The outward shift of the neighbours and maximum shift of a host atom shown here were obtained from Tersoff calculations in LAMMPS 22 Jul 2025 for 17 germanium vacancies.

| crystal | crystal structure | defect | mean outward shift of neighbours (Å) | max. shift of a host atom (Å) |
|---|---|---|---|---|
| SiGe | Cm | Ge vacancy (site 1 of 6), cell of 35 atoms | −0.66 | 2.6 |
| SiGe6 | R-3m | Ge vacancy (site 5 of 6), cell of 55 atoms | −0.64 | 2.6 |
| Si7Ge5 | Cm | Ge vacancy (site 2 of 5), cell of 35 atoms | −0.13 | 0.6 |
| SiGe9 | R3m | Ge vacancy (site 7 of 9), cell of 29 atoms | −0.17 | 0.6 |
| Si5Ge3 | Amm2 | Ge vacancy (site 1 of 2), +4.5% biaxial strain in the (001) plane, cell of 31 atoms | 0.23 | 0.3 |
| Si3Ge | Cmcm | Ge vacancy, +2.4% biaxial strain in the (010) plane, cell of 31 atoms | 0.23 | 0.3 |
| Si3Ge2 | Cm | Ge vacancy (next to 4 Si), cell of 29 atoms | 0.21 | 0.2 |
| Si7Ge3 | Cm | Ge vacancy (site 2 of 3), cell of 29 atoms | 0.15 | 0.2 |
| Si11Ge | P3m1 | Ge vacancy, cell of 47 atoms | 0.14 | 0.2 |
| SiGe2 | C2/m | Ge vacancy (next to 2 Ge and 2 Si), +0.5% biaxial strain in the (001) plane, cell of 35 atoms | 0.18 | 0.2 |
| SiGe5 | I-4m2 | Ge vacancy (site 3 of 3), cell of 29 atoms | 0.15 | 0.2 |
| Si3Ge7 | R3m | Ge vacancy (site 4 of 7), cell of 29 atoms | 0.11 | 0.2 |
| Si5Ge | P3m1 | Ge vacancy (site 2 of 2), cell of 47 atoms | 0.13 | 0.2 |
| Si5Ge2 | R3m | Ge vacancy (site 3 of 4), cell of 41 atoms | 0.16 | 0.2 |
| Si2Ge | P3m1 | Ge vacancy (next to 4 Ge), cell of 35 atoms | 0.07 | 0.1 |
| SiGe4 | C2/m | Ge vacancy (site 4 of 4), cell of 29 atoms | 0.11 | 0.1 |
| Ge | P6_3/mmc | Ge vacancy (site 1 of 2), cell of 31 atoms | 0.09 | 0.1 |

Sorting the crystals by outward shift of the neighbours did not bring them into any recognisable order of maximum shift of a host atom.